The lattice parameter a and longitudinal speed of sound of 11 crystals of space group I-42m that contain sulfur are given in the table. All of them were obtained from calculations with PBEsol in VASP 6.6.1.

\begin{tabular}{lrr}
\hline
crystal & a (Å) & longitudinal speed of sound (km/s) \\
\hline
GaInAg2S4 & 5.49 & 4.361 \\
Cu2HgSiS4 & 5.42 & 4.837 \\
Li2CdSnS4 & 5.62 & 4.217 \\
Hf4Si3GeS4 & 4.98 & 5.752 \\
HfCu2HgS4 & 5.51 & 3.962 \\
Al2CuAgS4 & 5.30 & 5.603 \\
GaAgHg2S4 & 5.76 & 3.766 \\
ZnAg2SnS4 & 5.47 & 4.306 \\
Mg2ZnHgS4 & 5.66 & 4.686 \\
AlCd2AgS4 & 5.74 & 4.556 \\
Zn2AlAgS4 & 5.48 & 5.282 \\
\hline
\end{tabular}

The lattice parameter a ranges from 4.98 Å for Hf4Si3GeS4 up to 5.76 Å for GaAgHg2S4. On the whole, the lattice parameter a goes down as the longitudinal speed of sound goes up: where the longitudinal speed of sound is higher, the lattice parameter a is mostly smaller. An example that does not fit is Mg2ZnHgS4, whose longitudinal speed of sound of 4.686 km/s is higher than the 4.306 km/s of ZnAg2SnS4, while its lattice parameter a, at 5.66 Å, is larger than the 5.47 Å of ZnAg2SnS4.